## Point defects in crystals that contain carbon and their calculated outward shift of the neighbours, maximum shift of a host atom and density of states near the Fermi level

The table summarizes the outward shift of the neighbours, maximum shift of a host atom and density of states near the Fermi level computed for 9 point defects in crystals that contain carbon, using the r2SCAN method as implemented in VASP.

```
crystal      crystal structure                               defect  mean outward shift of neighbours (Å)  max. shift of a host atom (Å)  DOS within 0.4 eV of the Fermi level (states/eV per atom)
Hf2CN                     R-3m    C-on-N antisite, cell of 28 atoms                                   0.0                          0.017                                                       0.20
Si3C                     P-4m2          C vacancy, cell of 31 atoms                                  -0.1                          0.252                                                       0.20
ZrTaC2                    R-3m  Ta-on-Zr antisite, cell of 28 atoms                                  -0.1                          0.051                                                       0.27
Zr2CS                 P6_3/mmc   Zr-on-C antisite, cell of 32 atoms                                   0.2                          0.387                                                       0.30
Nb3CN2                    Immm    C-on-N antisite, cell of 30 atoms                                  -0.1                          0.106                                                       0.37
TiNbCN                  P4/mmm    N-on-C antisite, cell of 32 atoms                                   0.1                          0.057                                                       0.38
NbAlWC                   P-6m2   Nb-on-W antisite, cell of 32 atoms                                   0.0                          0.064                                                       0.40
Zr3Ta3Al2C4              P-3m1         Al vacancy, cell of 35 atoms                                   0.0                          0.070                                                       0.41
InC                  rock salt          C vacancy, cell of 31 atoms                                   0.1                          0.090                                                       0.49
```

For the crystals considered here, outward shift of the neighbours and maximum shift of a host atom vary largely independently of each other. The maximum shifts of a host atom range from 0.017 Å for the C-on-N antisite in Hf2CN to 0.387 Å for the Zr-on-C antisite in Zr2CS.